The table lists ionisation energy and band gap for 9 films with (010) faces. All values were calculated at the PBE level with GPAW 26.7.0. The geometries come from an earlier relaxation with r2SCAN.

| crystal | crystal structure | film | ionisation energy (eV) | band gap (eV) |
|---|---|---|---|---|
| CaCl2(010) | Pnnm | 6.5 Å | 7.627 | 5.3 |
| SnSiO4(010) | Cmmm | 12.9 Å | 7.094 | 1.5 |
| Zn2BeSeS2(010) | Imm2 | 22.2 Å | 5.842 | 2.6 |
| Ta2O5(010) | Cmmm | 6.6 Å | 5.589 | 1.7 |
| CaC2(010) | C2/c | 8.2 Å | 5.315 | 2.1 |
| Al4GaAs5(010) | Cm | 8.0 Å | 5.289 | 1.2 |
| Al2GaAs3(010) | Imm2 | 12.2 Å | 5.042 | 1.1 |
| MgPbS2(010) | Pmmn | 17.1 Å | 4.636 | 1.5 |
| SiGe3(010) | Imm2 | 13.1 Å, H-capped | 4.243 | 0.4 |

CaCl2(010) has the largest band gap here (5.3 eV). SiGe3(010) has the smallest (0.4 eV). The band gap tends to follow the ionisation energy. Higher values of one mostly come with higher values of the other. The tendency does not hold for SnSiO4(010) compared with CaC2(010). SnSiO4(010) has the higher ionisation energy, 7.094 eV against 5.315 eV. Its band gap of 1.5 eV is still smaller than the 2.1 eV of CaC2(010).